## Results for crystals that contain strontium: volume per atom and density

This table holds calculated volume per atom and density for 15 crystals that contain strontium. The calculations used LDA and were run in VASP 6.6.1. The mean atomic mass in the table is not a result of the calculations. It follows from the formula of each crystal.

| crystal | structure | volume per atom (Å³) | density (g/cm³) | mean atomic mass (u) |
|---|---|---|---|---|
| RbSr3 | Fm-3m | 51.77 | 2.79 | 87.08 |
| BaSr3 | Cu3Au type | 50.59 | 3.28 | 100.05 |
| SrCa3 | Fm-3m | 39.49 | 2.19 | 51.96 |
| SrMg | rock salt | 39.27 | 2.37 | 55.96 |
| SrMg | R-3m | 35.61 | 2.61 | 55.96 |
| SrTe | rock salt | 34.89 | 5.12 | 107.61 |
| Sr2Pt | antifluorite | 30.82 | 6.65 | 123.44 |
| Sr2SeS | R-3m | 27.31 | 4.35 | 71.57 |
| SrAl2 | P4/nmm | 24.74 | 3.17 | 47.19 |
| SrIrSe3 | cubic perovskite | 23.70 | 7.24 | 103.35 |
| SrAlSi | P-6m2 | 23.42 | 3.37 | 47.56 |
| SrAg5 | P6/mmm | 20.02 | 8.67 | 104.50 |
| SrPd2 | cubic Laves | 18.98 | 8.76 | 100.15 |
| SrIr2 | cubic Laves | 18.20 | 14.36 | 157.35 |
| SrB6 | Pm-3m | 10.12 | 3.57 | 21.78 |

The volume per atom and the density tend to move in opposite directions in this set. The tendency does not hold for Sr2Pt and SrAlSi. With 30.82 Å³ against 23.42 Å³, Sr2Pt has the larger volume per atom, but its density, 6.65 g/cm³, is higher than that of SrAlSi, 3.37 g/cm³. I find Sr2Pt to be denser than SrAlSi although each of its atoms takes up more room. Its heavier atoms account for this: the mean atomic mass is 123.44 u for Sr2Pt and 47.56 u for SrAlSi. In this set, RbSr3 has the largest volume per atom and SrB6 the smallest volume per atom, with values of 51.77 Å³ and 10.12 Å³.